A look at the substitution energy and distance to the site's neighbours of point defects in crystals that contain platinum

I ran PET-OMAD-S calculations in UPET 0.3.1 for 10 point defects in crystals that contain platinum, and the table collects the resulting substitution energy and distance to the site's neighbours.

| crystal | crystal structure | defect | substitution energy (eV) | mean distance to neighbours (Å) |
|---|---|---|---|---|
| Pt2Si | P31m | Sb-doped, cell of 27 atoms | 2.19 | 2.64 |
| PdPtSi | half-Heusler | Ag-doped, cell of 24 atoms | 1.64 | 2.51 |
| Ni6Pt2Si3Ge | Pm | As-doped, cell of 24 atoms | 1.50 | 2.59 |
| PdPtSiGe | P2_1/m | Bi-doped, cell of 32 atoms | 1.34 | 2.83 |
| HfPt3 | P6_3/mmc | Y-doped, cell of 32 atoms | 0.34 | 2.85 |
| In2Pt | antifluorite | Pd-doped, cell of 24 atoms | 0.20 | 2.75 |
| PtTeSe | Cm | S-doped, cell of 27 atoms | 0.14 | 2.44 |
| Pt | fcc | Pb-doped, cell of 27 atoms | 0.10 | 2.81 |
| NiPt3Si3Ge | Pm | Ga-doped, cell of 32 atoms | -0.07 | 2.63 |
| ZnPt6Sn | P4/mmm | Al-doped, cell of 32 atoms | -1.51 | 2.75 |

I looked for a link between the distance to the site's neighbours and the substitution energy in these crystals and did not find a clear one. The defects are neutral, and their energies are for atoms exchanged with the pure elements.